Log entry: band gaps of crystals of space group Pmmn

This entry collects band gaps of 7 crystals of space group Pmmn. We calculated everything with PBE, using CP2K 2026.2. All geometries had been relaxed with rev-vdW-DF2 before this step. Mean atomic mass is worked out from the formula, not computed in the runs.

| crystal | mean atomic mass (u) | band gap (eV) |
|---|---|---|
| WTeO6 | 50.9 | 0.0 |
| CrSBr | 54.7 | 0.4 |
| NiSBr | 56.9 | 0.0 |
| CoSBr | 57.0 | 0.0 |
| GaSBr | 60.6 | 1.4 |
| LuSBr | 95.6 | 2.7 |
| WMoTe4 | 131.7 | 0.8 |

There is a general tendency for a higher mean atomic mass to come with a larger band gap. Compare CoSBr with CrSBr: mean atomic mass is 57.0 u and 54.7 u, band gap is 0.0 eV and 0.4 eV. So CoSBr has the higher mean atomic mass but the smaller band gap.